Results for crystals of three elements: band gap, volume per atom and formation energy

The table covers 10 crystals of three elements. Their band gap, volume per atom and formation energy were obtained from calculations with PBEsol in Quantum ESPRESSO.

```
crystal           structure  band gap (eV)  volume per atom (Å³)  formation energy (eV/atom)
Hg5Te3Se2             I-4m2          0.000                  32.4                     −0.1369
Al2PN                  R-3m          0.000                  11.8                     −0.5211
CdCoAs               P4/nmm          0.000                  16.1                     −0.0531
Al7GaP8                 R3m          1.377                  20.4                     −0.5566
Co2NiCu2               Immm          0.000                  10.7                      0.0957
Al3B2N5                 R3m          2.937                   8.7                     −1.1026
Cd2HgS3               I-4m2          0.396                  25.0                     −0.4763
KCu3S2                 C2/m          0.434                  17.1                     −0.4992
ZrRuAs                P-62m          0.000                  16.1                     −0.9033
SrSiO3     cubic perovskite          2.984                   9.8                     −2.9099
```

- Crystals with a larger band gap tend to have a lower formation energy.
- Cd2HgS3 and ZrRuAs do not follow this: Cd2HgS3 has the larger band gap (0.396 eV against 0.000 eV), but its formation energy is higher (−0.4763 eV/atom against −0.9033 eV/atom).
- A similar band gap does not imply a similar formation energy: Al3B2N5 has 2.937 eV and −1.1026 eV/atom, SrSiO3 has 2.984 eV and −2.9099 eV/atom.